# Summary of minimum direct gaps for crystals that contain gallium

The minimum direct gaps of 7 crystals that contain gallium were calculated with GPAW at the WC level and are collected in the table. The geometries used here come from an earlier relaxation with PBE. The mean atomic mass follows from the formula alone and needs no calculation.

| crystal | mean atomic mass (u) | minimum direct gap (eV) |
|---|---|---|
| Ga2InBN4 (Cm) | 40 | 1.11 |
| Al3GaO6 (R3) | 25 | 4.54 |
| Sc2AlGaN4 (Cm) | 30 | 1.49 |
| GaFeO3 (R-3) | 35 | 0.85 |
| Al2GaSbAs2 (Cm) | 66 | 0.62 |
| GaHgO2 (Cmmm) | 76 | 1.45 |
| ScGa2B3N6 (P3m1) | 25 | 2.41 |

The largest minimum direct gap belongs to Al3GaO6 (4.54 eV), the smallest minimum direct gap to Al2GaSbAs2 (0.62 eV). The mean atomic mass generally runs against the minimum direct gap: where one is larger, the other is usually lower. The tendency does not hold for GaHgO2 against GaFeO3: the minimum direct gap is larger for GaHgO2 (1.45 eV against 0.85 eV), whereas its mean atomic mass is higher (76 u against 35 u).